Each of the 7 point defects in crystals that contain aluminium in this table has its maximum atomic spin moment, outward shift of the neighbours and maximum shift of a host atom given, calculated with PBEsol in the unnamed code.

```
crystal     crystal structure                                                               defect  max. spin moment of an atom (μB)  mean outward shift of neighbours (Å)  max. shift of a host atom (Å)
FeAl2O4                spinel                                         Al vacancy, cell of 27 atoms                               3.4                                 0.202                           0.26
YAlO3                    Imma                                          Y vacancy, cell of 39 atoms                               0.4                                 0.161                           0.17
Cs2AlAgCl6              Fm-3m                                         Cs vacancy, cell of 39 atoms                               0.1                                 0.045                           0.08
ScAlN2                   P3m1                  N vacancy (next to 3 Al and 1 Sc), cell of 35 atoms                               0.1                                 0.037                           0.12
MnAlFe2               Heusler                                  Fe-on-Mn antisite, cell of 32 atoms                               2.3                                -0.001                           0.01
Al2GaN3                Cmc2_1                            N vacancy (site 3 of 3), cell of 47 atoms                               0.0                                -0.019                           0.11
AlN                  wurtzite  N vacancy, +1% biaxial strain in the (0001) plane, cell of 35 atoms                               0.0                                -0.027                           0.04
```

Crystals with a larger outward shift of the neighbours mostly have a larger maximum shift of a host atom too. The N vacancy in ScAlN2 and the Cs vacancy in Cs2AlAgCl6 are one counterexample. The outward shift of the neighbours of the Cs vacancy in Cs2AlAgCl6 (0.045 Å) is larger than that of the N vacancy in ScAlN2 (0.037 Å), but the maximum shift of a host atom of the Cs vacancy in Cs2AlAgCl6 (0.08 Å) is smaller than that of the N vacancy in ScAlN2 (0.12 Å). The maximum shift of a host atom ranges from 0.01 Å for the Fe-on-Mn antisite in MnAlFe2 up to 0.26 Å for the Al vacancy in FeAl2O4.